Crystals that contain palladium: volume per atom and density

For 10 crystals that contain palladium, the table gives the volume per atom and density as obtained from PET-OMat-S calculations carried out with UPET 0.3.1. No calculation enters the mean atomic mass. It follows from the formula of each crystal.

```
crystal     structure  volume per atom (Å³)  mean atomic mass (u)  density (g/cm³)
Au2Pd10SeS     I4/mmm                  16.3                 112.1             11.5
Pd3P              I-4                  14.6                  87.6             10.0
PdPt3SiGe3         Pm                  16.4                 117.2             11.8
VPdPt            Pmmm                  14.6                 117.5             13.4
CoPdSi           Amm2                  13.1                  64.5              8.2
NaPdSi2          Cmcm                  18.5                  46.4              4.2
PdTe           P4_2/m                  24.9                 117.0              7.8
Ni2PdPt2           Cm                  13.8                 122.8             14.8
Fe2CoPd          P2/m                  12.6                  69.3              9.1
Fe6CoNi2Pd       P4mm                  12.0                  61.8              8.6
```

Knowing the mean atomic mass of a crystal in this table tells us little about its volume per atom. The volume per atom ranges from 12.0 Å³ for Fe6CoNi2Pd to 24.9 Å³ for PdTe. Although the mean atomic mass is almost equal for VPdPt (117.5 u) and PdTe (117.0 u), the volume per atom differs markedly, 14.6 Å³ against 24.9 Å³. If we separate the 3 crystals that contain cobalt from the others, their mean volume per atom is 12.6 Å³ against 17.0 Å³.